Lattice parameter a and band gap of crystals of space group P2 that contain silicon

I calculated the lattice parameter a and band gap of 8 crystals of space group P2 that contain silicon with PBEsol, using SIESTA, and collect the results in the table below.

| crystal | a (Å) | band gap (eV) |
|---|---|---|
| ZrSiGeO6 | 5.3243 | 4.42 |
| SiGe2SnO8 | 4.4328 | 1.70 |
| ZrTaMoSi6 | 4.7642 | 0.00 |
| ZrTaNbSi6 | 4.8149 | 0.00 |
| HfSiSnO6 | 5.5671 | 3.31 |
| ZrHfSiO6 | 5.6976 | 4.82 |
| SiGe2PbO8 | 4.5274 | 0.68 |
| SiGeSnO6 | 5.4173 | 2.62 |

The lattice parameter a ranges from 4.4328 Å for SiGe2SnO8 to 5.6976 Å for ZrHfSiO6. The band gap and the lattice parameter a broadly go together in this table. A larger band gap usually comes with a larger lattice parameter a. This does not hold for SiGe2SnO8 and ZrTaNbSi6. Although SiGe2SnO8 has the larger band gap (1.70 eV against 0.00 eV), its lattice parameter a (4.4328 Å) is smaller than that of ZrTaNbSi6 (4.8149 Å).